### Crystals of two elements: product of resistivity and mean free path, volume per atom and c-axis Drude plasma energy

The values in the table are computed ones: the product of resistivity and mean free path, volume per atom and c-axis Drude plasma energy of 10 crystals of two elements, from PBEsol runs in VASP.

```
crystal  structure  resistivity × mean free path (×10⁻¹⁶ Ω m²)  volume per atom (Å³)  c-axis Drude plasma energy (eV)
ZrTi         P-6m2                                       17.28                  19.5                             2.37
HfBe5       P6/mmm                                       18.15                  10.0                             3.69
AlRe2       I4/mmm                                       11.90                  14.1                             4.34
CoRh          P3m1                                        6.19                  12.2                             4.36
Cu3Si       I4/mmm                                        9.19                  11.5                             6.44
TaAl2       I4/mmm                                        8.59                  16.4                             6.71
RuMo2       I4/mmm                                        4.89                  14.8                             6.84
TaNb        P4/mmm                                        4.72                  17.6                             7.50
Li2Pd       P6/mmm                                       12.58                  13.5                             8.03
PtIr        P4/mmm                                        3.95                  14.5                             9.05
```

A smaller product of resistivity and mean free path is usually found in the crystals with a higher c-axis Drude plasma energy, although not in every case. An example that breaks the trend is Li2Pd, which has a higher c-axis Drude plasma energy than CoRh (8.03 eV and 4.36 eV) but a product of resistivity and mean free path that is larger (12.58 ×10⁻¹⁶ Ω m² and 6.19 ×10⁻¹⁶ Ω m²). The c-axis Drude plasma energy of AlRe2 (4.34 eV) is very close to that of CoRh (4.36 eV), while the product of resistivity and mean free path is clearly different: 11.90 ×10⁻¹⁶ Ω m² for AlRe2 and 6.19 ×10⁻¹⁶ Ω m² for CoRh.